### Calculated mean nearest-neighbour distance and minimum direct gap of crystals of three elements

The table summarizes LDA results from ABINIT 10.8.3 for the mean nearest-neighbour distance and minimum direct gap of 11 crystals of three elements. The mean atomic mass is not a calculated result but follows directly from the chemical formula.

| crystal | mean nearest-neighbour distance (Å) | mean atomic mass (u) | minimum direct gap (eV) |
|---|---|---|---|
| ZrSi2O6 (C222) | 1.6415 | 27.04 | 5.160 |
| Li2SO3 (Cc) | 1.6561 | 15.66 | 4.832 |
| Li8TiO6 (P6_3cm) | 1.8681 | 13.29 | 4.330 |
| ZrGe3O8 (P2/m) | 1.8956 | 36.43 | 1.516 |
| ScAlN2 (R3m) | 1.9386 | 24.99 | 2.708 |
| CaPbF6 (Fm-3m) | 2.0726 | 45.16 | 3.767 |
| PbTiO3 (cubic perovskite) | 2.1025 | 60.61 | 1.550 |
| BaHgO2 (R-3m) | 2.1141 | 92.48 | 2.535 |
| Al4SbAs3 (I-42m) | 2.4616 | 56.81 | 1.033 |
| TiRuTe (half-Heusler) | 2.6099 | 92.18 | 1.395 |
| YNiSb (half-Heusler) | 2.6897 | 89.79 | 1.316 |

In this set the mean nearest-neighbour distance and the minimum direct gap pull in opposite directions: where the mean nearest-neighbour distance is larger, the minimum direct gap is mostly smaller. CaPbF6 does not fit this tendency: its mean nearest-neighbour distance is larger than that of ZrGe3O8 (2.0726 Å against 1.8956 Å), yet its minimum direct gap is larger (3.767 eV against 1.516 eV).

Although CaPbF6 and PbTiO3 are almost identical in mean nearest-neighbour distance (2.0726 Å versus 2.1025 Å), they differ noticeably in minimum direct gap (3.767 eV versus 1.550 eV). At one end of the range sits YNiSb, with a mean nearest-neighbour distance of 2.6897 Å. At the other end is ZrSi2O6, with 1.6415 Å.